Crystals of space group P4/mmm: volume per atom, elastic constant C33 and formation energy

The table lists the volume per atom, elastic constant C33 and formation energy of 16 crystals of space group P4/mmm, calculated with rev-vdW-DF2 in CP2K.

```
crystal,volume per atom (Å³),C33 (GPa),formation energy (eV/atom)
K3BaSe2I,43.566,50.8,-1.428
K3BaSe2Br,41.005,54.0,-1.527
K3BaSe2Cl,39.605,56.3,-1.580
Cd2TeS,24.896,110.3,-0.383
Pb2TeS,32.249,113.2,-0.488
Sn2TeS,30.015,116.6,-0.358
CaYSbS,26.903,136.1,-1.672
Ag3Au,17.458,136.6,-0.032
CaYAsS,23.789,158.5,-1.944
TiAlC2,9.999,367.9,-0.168
ZrTiC2,11.709,498.9,-0.892
TiMoN2,9.864,604.2,-1.144
HfTiN2,10.629,605.7,-2.009
TiNbN2,10.230,655.2,-1.582
HfTaC2,11.567,655.2,-0.981
ZrNbCN,11.826,664.7,-1.158
```

In terms of elastic constant C33, ZrNbCN (664.7 GPa) and K3BaSe2I (50.8 GPa) mark the two ends of the range. Crystals with a larger volume per atom tend to have a lower elastic constant C33. The tendency does not hold for ZrNbCN and TiAlC2. Although ZrNbCN has a larger volume per atom (11.826 Å³, against 9.999 Å³ for TiAlC2), its elastic constant C33 of 664.7 GPa is higher than the 367.9 GPa of TiAlC2. The comparison of HfTaC2 with TiMoN2 yields a further exception. Of the two, HfTaC2 has the larger volume per atom, 11.567 Å³ as opposed to 9.864 Å³. Its elastic constant C33, however, is higher: 655.2 GPa for HfTaC2 against 604.2 GPa for TiMoN2.